Computed density, basal-plane product of resistivity and mean free path and basal-plane Drude plasma energy of crystals of three elements

The table below lists 9 crystals of three elements with their density, basal-plane product of resistivity and mean free path and basal-plane Drude plasma energy, all calculated with PBEsol in the unnamed code.

```json
[
  {"crystal": "Sc2GeTe (R-3m)", "density (g/cm³)": 5.37, "basal-plane product of resistivity and mean free path (×10⁻¹⁶ Ω m²)": 37.1, "basal-plane Drude plasma energy (eV)": 2.8},
  {"crystal": "TaSi2C3 (P3m1)", "density (g/cm³)": 6.54, "basal-plane product of resistivity and mean free path (×10⁻¹⁶ Ω m²)": 23.0, "basal-plane Drude plasma energy (eV)": 2.6},
  {"crystal": "LaRuSi (P6_3/mmc)", "density (g/cm³)": 7.09, "basal-plane product of resistivity and mean free path (×10⁻¹⁶ Ω m²)": 14.6, "basal-plane Drude plasma energy (eV)": 4.3},
  {"crystal": "TiMoGe (R3m)", "density (g/cm³)": 7.45, "basal-plane product of resistivity and mean free path (×10⁻¹⁶ Ω m²)": 21.2, "basal-plane Drude plasma energy (eV)": 2.4},
  {"crystal": "TiGa2Ag (P-6m2)", "density (g/cm³)": 7.66, "basal-plane product of resistivity and mean free path (×10⁻¹⁶ Ω m²)": 12.3, "basal-plane Drude plasma energy (eV)": 4.5},
  {"crystal": "TaVSi (P4/nmm)", "density (g/cm³)": 9.46, "basal-plane product of resistivity and mean free path (×10⁻¹⁶ Ω m²)": 11.1, "basal-plane Drude plasma energy (eV)": 4.3},
  {"crystal": "TaSiGe (I4mm)", "density (g/cm³)": 10.30, "basal-plane product of resistivity and mean free path (×10⁻¹⁶ Ω m²)": 12.0, "basal-plane Drude plasma energy (eV)": 6.0},
  {"crystal": "HfMoC (P3m1)", "density (g/cm³)": 11.49, "basal-plane product of resistivity and mean free path (×10⁻¹⁶ Ω m²)": 17.3, "basal-plane Drude plasma energy (eV)": 2.6},
  {"crystal": "TaWN2 (P3m1)", "density (g/cm³)": 13.34, "basal-plane product of resistivity and mean free path (×10⁻¹⁶ Ω m²)": 8.7, "basal-plane Drude plasma energy (eV)": 4.4}
]
```

As a rule of thumb for this table, the higher the density, the smaller the basal-plane product of resistivity and mean free path, although the trend is not strict. For HfMoC against TiGa2Ag it works the other way: the higher density belongs to HfMoC (11.49 g/cm³ against 7.66 g/cm³), but the basal-plane product of resistivity and mean free path of HfMoC is larger (17.3 ×10⁻¹⁶ Ω m² against 12.3 ×10⁻¹⁶ Ω m²). The density is highest for TaWN2 (13.34 g/cm³) and lowest for Sc2GeTe (5.37 g/cm³).